For 17 sheets that contain bromine we calculated the layer spacing and ionisation energy with PBE+D3(BJ), running VASP, and the results are summarised below.

| crystal | form | layer spacing (Å) | ionisation energy (eV) |
|---|---|---|---|
| LiCuBr2 | 2 layers | 5.3196 | 5.5 |
| Sb2S2IBr | 2 layers | 8.3397 | 5.6 |
| NiBr2 | parallel, Br over a deeper Br | 6.0500 | 5.9 |
| AgSbBr4 | 3 layers | 6.2592 | 6.0 |
| HfBrN | 3 layers | 9.7494 | 6.1 |
| ZrBrN | turned 180°, Br over N | 9.7592 | 6.2 |
| TiBrN | 2 layers | 8.2895 | 6.2 |
| Mg2SnBr6 | 2 layers | 6.3647 | 6.2 |
| SbBr3 | 4 layers | 6.3612 | 6.5 |
| SbBrO | 2 layers | 8.2530 | 6.6 |
| BiSbBr6 | 2 layers | 6.4105 | 6.7 |
| CdGeBr6 | 2 layers | 6.1342 | 6.9 |
| LiBiBr4 | 2 layers | 6.3706 | 6.9 |
| ZnCdBr4 | 2 layers | 6.3034 | 7.0 |
| ZnSnBr6 | 2 layers | 6.2893 | 7.1 |
| BiBr3 | 2 layers | 6.4497 | 7.1 |
| CdBr2 | 2 layers | 6.3546 | 7.2 |

Knowing the layer spacing of a crystal here says little about its ionisation energy.